**Minimum optical phonon frequency and shear modulus: values for crystals that contain ruthenium**

For each of 10 crystals that contain ruthenium, the table records the minimum optical phonon frequency and shear modulus as calculated with PET-OMat-S in UPET.

\begin{tabular}{lrrr}
\hline
crystal & structure & min. optical phonon at Γ (cm⁻¹) & shear modulus (GPa) \\
\hline
RuRe & P3m1 & 45 & 158.1 \\
Pt5RuSi5Ge & Pm & 51 & 49.2 \\
PtIr2RuSi8 & Pmm2 & 59 & 35.8 \\
Al7Co2Cu3Ru2 & P4mm & 60 & 70.9 \\
ThGa2Ru2 & I4/mmm & 74 & 29.0 \\
Ni4RuSi10 & Immm & 82 & 44.5 \\
TaNbRu6 & P4/mmm & 101 & 114.9 \\
Hf2NiRuSi2 & R-3m & 108 & 44.1 \\
Al5Ni2CuRu2 & P2/m & 109 & 86.3 \\
Fe6RuGe & P4/mmm & 114 & 70.4 \\
\hline
\end{tabular}

No crystal in the table exceeds the shear modulus of RuRe, which is 158.1 GPa, and none falls below that of ThGa2Ru2, which is 29.0 GPa. The values give no sign of a systematic link between the minimum optical phonon frequency and the shear modulus. The 4 crystals that contain silicon have a mean shear modulus of 43.4 GPa, against 88.3 GPa for the others.